### Maximum atomic spin moment, change in volume per atom and distance to the site's neighbours of palladium-doped crystals

This table covers 10 palladium-doped crystals. For each crystal it gives the maximum atomic spin moment, change in volume per atom and distance to the site's neighbours. The values come from calculations with PBEsol in the unnamed plane-wave code.

| crystal | crystal structure | defect | max. spin moment of an atom (μB) | change in volume (%) | mean distance to neighbours (Å) |
|---|---|---|---|---|---|
| TiAu2 | I4/mmm | Pd-doped, cell of 27 atoms | 0.2 | -0.6 | 2.77 |
| Ta2O5 | Cmmm | Pd-doped, cell of 28 atoms | 0.2 | -0.7 | 1.96 |
| Co3PtSi4 | Amm2 | Pd-doped, cell of 32 atoms | 0.3 | 2.2 | 2.70 |
| CuPN2 | I-42d | Pd-doped, cell of 64 atoms | 0.5 | 0.7 | 2.17 |
| SiO2 | P4_12_12 | Pd-doped, cell of 24 atoms | 0.7 | 2.0 | 1.90 |
| ZnS | zinc blende | Pd-doped, cell of 32 atoms | 0.8 | 0.3 | 2.37 |
| SrNi4O8 | R-3m | Pd-doped, cell of 26 atoms | 0.8 | 1.8 | 1.97 |
| MgO | rock salt | Pd-doped, cell of 54 atoms | 1.2 | 1.0 | 2.21 |
| GeNi2O4 | spinel | Pd-doped, cell of 28 atoms | 1.6 | 2.3 | 2.15 |
| SmCu4Ag | F-43m | Pd-doped, cell of 24 atoms | 5.5 | -0.8 | 2.95 |

For these crystals, knowing the maximum atomic spin moment does not help to guess the distance to the site's neighbours.